Below are 12 crystals that contain oxygen with their mean nearest-neighbour distance and density. The values come from calculations with PET-MAD-S 1.6, run in UPET. Note on the mean atomic mass: it is taken from the formula. It was not calculated.

```
crystal           structure  mean nearest-neighbour distance (Å)  mean atomic mass (u)  density (g/cm³)
CaSO4                  Cmcm                                1.624                 22.69              3.0
GeO2                   Pbcn                                1.868                 34.88              6.3
TiZnO3                  R3c                                1.889                 32.25              5.2
BaSrTi2O6              Pmm2                                2.060                 41.67              5.6
KScHf2O6               Amm2                                2.083                 53.70              6.5
ScPb2SbO6              Imm2                                2.084                 67.71              8.3
Hf3N2O3                Cmcm                                2.089                 76.44              9.1
NaWO3      cubic perovskite                                2.101                 50.97              7.2
Sr3Hf2O7             I4/mmm                                2.187                 60.99              6.9
Sr2HfSnO6            P4/mmm                                2.205                 56.84              6.9
RbScO2                 R-3m                                2.333                 40.61              4.6
La2SeO2               P-3m1                                2.553                 77.76              6.3
```

- The mean nearest-neighbour distance and the mean atomic mass tend to rise together. A larger mean nearest-neighbour distance mostly goes with a higher mean atomic mass.
- Compare RbScO2 and ScPb2SbO6. RbScO2 has a larger mean nearest-neighbour distance, 2.333 Å against 2.084 Å. Yet its mean atomic mass is lower, 40.61 u against 67.71 u.
- A further exception is Sr2HfSnO6 compared with Hf3N2O3. The mean nearest-neighbour distance of Sr2HfSnO6 is larger, 2.205 Å compared with 2.089 Å. Yet its mean atomic mass, 56.84 u, is lower than the 76.44 u of Hf3N2O3.
- The mean nearest-neighbour distance ranges from 1.624 Å for CaSO4 to 2.553 Å for La2SeO2.
- The mean nearest-neighbour distance of BaSrTi2O6 is 2.060 Å, that of ScPb2SbO6 is 2.084 Å. These are almost equal. The mean atomic mass, however, is 41.67 u for BaSrTi2O6 and 67.71 u for ScPb2SbO6.